# Data set on crystals of the WC type: density of states near the Fermi level, Fermi velocity and lattice parameter c

For 8 crystals of the WC type, the density of states near the Fermi level, Fermi velocity and lattice parameter c were computed with r2SCAN+rVV10 using VASP 6.6.1, and the results are collected in the following table.

| crystal | DOS within 0.2 eV of the Fermi level (states/eV per atom) | mean Fermi velocity (×10⁵ m/s) | c (Å) |
|---|---|---|---|
| WN | 0.5 | 7.504 | 2.887 |
| TiCo | 1.2 | 2.404 | 3.719 |
| CoPd | 0.9 | 3.694 | 4.224 |
| NiMo | 0.9 | 4.609 | 4.267 |
| IrRu | 0.8 | 5.741 | 4.323 |
| MoC | 0.2 | 5.824 | 2.817 |
| AlCo | 0.5 | 5.315 | 3.787 |
| VSe | 0.9 | 3.063 | 3.245 |

The lowest density of states near the Fermi level was calculated for MoC, 0.2 states/eV per atom, whereas TiCo reaches the highest density of states near the Fermi level in the set, 1.2 states/eV per atom. The densities of states near the Fermi level roughly run against the Fermi velocities, with the lower densities of states near the Fermi level found mostly among the crystals of higher Fermi velocity. This does not hold for WN compared with MoC. With a higher Fermi velocity, 7.504 ×10⁵ m/s versus 5.824 ×10⁵ m/s, WN nonetheless has a higher density of states near the Fermi level, 0.5 states/eV per atom versus 0.2 states/eV per atom. For IrRu and MoC, the Fermi velocities agree closely (5.741 ×10⁵ m/s and 5.824 ×10⁵ m/s), while the density of states near the Fermi level is 0.8 states/eV per atom for the first and 0.2 states/eV per atom for the second.